# Crystals of space group P312: calculated longitudinal speed of sound, lattice parameter a and density

The longitudinal speed of sound, lattice parameter a and density of 9 crystals of space group P312 are listed below. They were computed with MACE, using MACE-MPA-0.

```
crystal    longitudinal speed of sound (km/s)   a (Å)  density (g/cm³)
CaNbAsO6                                6.182  5.1443            4.314
ScGaCu2O4                               6.145  5.4544            5.147
Al7Rh3WMo                               5.797  4.9338            7.325
PbSbPO6                                 5.279  5.0224            6.290
CaHfMoO6                                5.250  5.3386            5.477
Al7Ir3WMo                               5.182  4.9229            9.854
NbPbAsO6                                4.892  5.2286            6.060
TaPbAsO6                                4.519  5.2152            7.193
Hf6CO                                   4.199  5.6047           12.878
```

Of all crystals in the table, CaNbAsO6 has the highest longitudinal speed of sound, at 6.182 km/s. The lowest longitudinal speed of sound belongs to Hf6CO, at 4.199 km/s. As a tendency, the density is lower in crystals whose longitudinal speed of sound is higher. This does not hold for every pair. Al7Rh3WMo and NbPbAsO6 go against this tendency. The longitudinal speed of sound of Al7Rh3WMo is higher, 5.797 km/s against 4.892 km/s. Yet its density is higher, 7.325 g/cm³ against 6.060 g/cm³. The longitudinal speed of sound is almost equal for CaHfMoO6 (5.250 km/s) and Al7Ir3WMo (5.182 km/s). The density, however, is 5.477 g/cm³ for CaHfMoO6 and 9.854 g/cm³ for Al7Ir3WMo.